**Table of formation energy, volume per atom, band gap and density for crystals that contain selenium**

This table holds the formation energy, volume per atom, band gap and density of 15 crystals that contain selenium. The numbers come from PBEsol calculations run in ABINIT.

| crystal | formation energy (eV/atom) | volume per atom (Å³) | band gap (eV) | density (g/cm³) |
|---|---|---|---|---|
| ZnSe (zinc blende) | -0.666 | 22.367 | 1.24 | 5.36 |
| Cu2GeSe3 (Imm2) | -0.226 | 21.137 | 0.00 | 5.72 |
| GeBi2Se4 (I-4m2) | -0.227 | 26.887 | 0.00 | 7.12 |
| Zn5Te4Se (I-4) | -0.441 | 26.785 | 1.19 | 5.68 |
| GeSe (rock salt) | -0.245 | 21.496 | 0.00 | 5.86 |
| Al2TeSe (P4/mmm) | -0.027 | 20.229 | 0.00 | 5.35 |
| Cs2SeBr6 (Fm-3m) | -1.141 | 33.877 | 1.73 | 4.49 |
| CsRb3Se6 (Cm) | -0.801 | 33.347 | 0.68 | 4.30 |
| Y4TeSeO4 (Cmmm) | -3.091 | 17.909 | 1.56 | 5.81 |
| LiAgSe (half-Heusler) | -0.560 | 19.074 | 0.00 | 5.62 |
| InCuSe2 (P-4m2) | -0.400 | 24.141 | 0.00 | 5.78 |
| MgSe (zinc blende) | -1.210 | 26.211 | 2.52 | 3.27 |
| TiSe2 (I-42d) | -0.790 | 26.940 | 1.01 | 4.23 |
| CdPbSeS (Pmm2) | -0.403 | 31.263 | 0.81 | 5.72 |
| TiAg4Se4 (I-42m) | -0.377 | 23.914 | 0.95 | 6.14 |

Compare the formation energy and band gap columns. Mostly, where the formation energy is higher, the band gap is smaller. Not all crystals follow it. Zn5Te4Se has a higher formation energy than CsRb3Se6, -0.441 eV/atom versus -0.801 eV/atom. Its band gap, however, is larger: 1.19 eV versus 0.68 eV. Split the table into two groups. The 3 crystals that contain germanium have a mean band gap of 0.00 eV. The rest have a mean of 0.97 eV.